The mean nearest-neighbour distance and minimum direct gap of crystals that contain copper

For 15 crystals that contain copper, the mean nearest-neighbour distance and minimum direct gap were computed with r2SCAN+rVV10 in the unnamed plane-wave code, and the results appear in the table. The mean atomic mass in the table was not a result of the calculations. It followed directly from the chemical formula.

| crystal | structure | mean nearest-neighbour distance (Å) | minimum direct gap (eV) | mean atomic mass (u) |
|---|---|---|---|---|
| CuPN2 | I-42d | 1.756 | 2.352 | 30.63 |
| Nb4Cu2O11 | C2/m | 1.872 | 0.690 | 39.69 |
| Cu4SeO | P-43m | 1.895 | 1.390 | 58.19 |
| GaInCu2O4 | P-3m1 | 1.897 | 1.519 | 46.95 |
| InCuO2 | R-3m | 1.913 | 1.201 | 52.59 |
| NaTaNbCuO6 | R3 | 1.972 | 1.009 | 45.64 |
| LuCuCl2F2 | P4mm | 2.300 | 2.323 | 57.90 |
| YCuCl2F2 | P4mm | 2.305 | 2.282 | 43.56 |
| Cu2GeTeS2 | Imm2 | 2.314 | 0.515 | 65.24 |
| TaCu3S4 | P-43m | 2.322 | 2.502 | 62.48 |
| Cu2Bi2SeSO2 | P4mm | 2.351 | 0.831 | 86.01 |
| Y2TlCuS4 | Cmcm | 2.573 | 1.364 | 71.75 |
| RbY2CuS4 | Cmcm | 2.586 | 1.268 | 56.88 |
| TaCu3Te4 | P-43m | 2.596 | 1.744 | 110.25 |
| CsY2CuS4 | Cmcm | 2.608 | 1.236 | 62.81 |

There was no obvious pattern connecting the minimum direct gap to the mean atomic mass in this set.